Table: outward shift of the neighbours and maximum shift of a host atom for point defects in crystals that contain phosphorus

Here are the calculated outward shift of the neighbours and maximum shift of a host atom for 12 point defects in crystals that contain phosphorus, obtained with PET-MAD-S 1.6 in UPET.

| crystal | crystal structure | defect | mean outward shift of neighbours (Å) | max. shift of a host atom (Å) |
|---|---|---|---|---|
| Ga4As3P | R3m | P vacancy, −0.5% biaxial strain in the (0001) plane, cell of 31 atoms | -0.10 | 0.47 |
| Ga2AsP | R3m | As vacancy (site 1 of 2), cell of 31 atoms | -0.14 | 0.33 |
| ZrTiPTe2 | – | Te-on-P antisite, sheet, cell of 35 atoms | 0.25 | 0.30 |
| Al4PN3 | Amm2 | N vacancy (site 1 of 2), cell of 31 atoms | 0.11 | 0.20 |
| Ga3InAs2P2 | Pm | In-on-Ga antisite (site 2 of 6), cell of 32 atoms | 0.14 | 0.16 |
| KSrNbPO6 | F-43m | Sr vacancy, cell of 39 atoms | 0.02 | 0.15 |
| Ga4P3N | P-43m | N vacancy, cell of 31 atoms | 0.15 | 0.15 |
| In7As2P5 | Imm2 | As-on-In antisite (site 4 of 4), cell of 28 atoms | -0.03 | 0.08 |
| Ca2Be4As3P | Cm | P-on-As antisite (site 3 of 3), cell of 50 atoms | -0.07 | 0.07 |
| In4AsP3 | P3m1 | P-on-As antisite, cell of 32 atoms | -0.05 | 0.07 |
| Nb4PC2S | P-6m2 | S vacancy, +2.4% biaxial strain in the (0001) plane, cell of 31 atoms | 0.00 | 0.04 |
| Al3Ga2In2P7 | I-4m2 | Al-on-Ga antisite, cell of 28 atoms | 0.00 | 0.01 |

The maximum shift of a host atom is largest for the P vacancy in Ga4As3P (0.47 Å) and smallest for the Al-on-Ga antisite in Al3Ga2In2P7 (0.01 Å). For this set, the outward shift of the neighbours and the maximum shift of a host atom appear unrelated.